# Table of volume per atom, Fermi velocity and density of states at the Fermi level for elemental crystals

The table lists the volume per atom, Fermi velocity and density of states at the Fermi level of 7 elemental crystals. All values were calculated with TPSS in VASP.

\begin{tabular}{lrrrr}
\hline
crystal & structure & volume per atom (Å³) & mean Fermi velocity (×10⁵ m/s) & DOS at the Fermi level (states/eV per atom) \\
\hline
Al & fcc & 16.1 & 14.1 & 0.411 \\
W & fcc & 16.3 & 4.4 & 1.404 \\
Ti & fcc & 17.0 & 3.5 & 1.643 \\
Nb & fcc & 18.5 & 5.1 & 1.468 \\
Ta & fcc & 18.5 & 5.8 & 1.172 \\
Sb & Pm-3m & 29.6 & 16.2 & 0.478 \\
Bi & Pm-3m & 34.5 & 16.8 & 0.567 \\
\hline
\end{tabular}

Crystals with a higher density of states at the Fermi level mostly have a lower Fermi velocity. Bi and Al go against this tendency. Bi has the higher density of states at the Fermi level, 0.567 states/eV per atom against 0.411 states/eV per atom. Yet its Fermi velocity is higher, 16.8 ×10⁵ m/s against 14.1 ×10⁵ m/s. Sorted by Fermi velocity, the table starts with Ti at 3.5 ×10⁵ m/s. It ends with Bi at 16.8 ×10⁵ m/s.